For 6 crystals of space group P-43m, we calculated net spin moments per atom with HSE06 as implemented in VASP 6.6.1, and the results are collected below. Before these calculations, the crystal structures were relaxed with a different method, PBEsol. Unlike the other columns, the mean atomic mass needs no calculation, since the formula fixes it.

```
crystal   mean atomic mass (u)  net moment per atom (μB)
VZn4N4                   40.94                     0.111
Mg4VN4                   22.69                     0.111
TiInF4                   39.78                     0.167
InCoF4                   41.62                     0.339
MgMn3Te4                 87.44                     1.875
Mn4Se3S                  61.09                     2.500
```

On the whole, the net spin moment per atom follows the mean atomic mass: a crystal with a higher mean atomic mass usually has a larger net spin moment per atom. The tendency does not hold for VZn4N4 compared with TiInF4. Although the mean atomic mass of VZn4N4 is higher, at 40.94 u against 39.78 u, its net spin moment per atom of 0.111 μB is smaller than the 0.167 μB of TiInF4.